## Elastic constant C11 and maximum zone-centre phonon frequency without LO shift of crystals that contain silicon

For each of 9 crystals that contain silicon, the table gives elastic constant C11 and maximum zone-centre phonon frequency without LO shift. These are PBEsol results obtained with VASP.

```
crystal             C11 (GPa)  max. phonon at Γ, no LO shift (cm⁻¹)
BeFeNiSi (F-43m)        331.4                                   437
Ta6SiGe (Pm-3)          362.6                                   251
AlFe3Si (Pm-3m)         344.3                                   643
Si2GeC (I-42d)          231.6                                   701
CoNiSi2 (P4/mmm)        245.7                                   394
Ni3Si (Cu3Au type)      352.5                                   337
Nb4Si2CN (P-3m1)        306.1                                   621
Ta2Si (I4/mcm)          355.0                                   438
Au2HgSiTe4 (I-42m)       69.2                                   324
```

The data show no clear dependence of elastic constant C11 on maximum zone-centre phonon frequency without LO shift. Some of these crystals exist only on paper. The calculations do not show whether each can be made.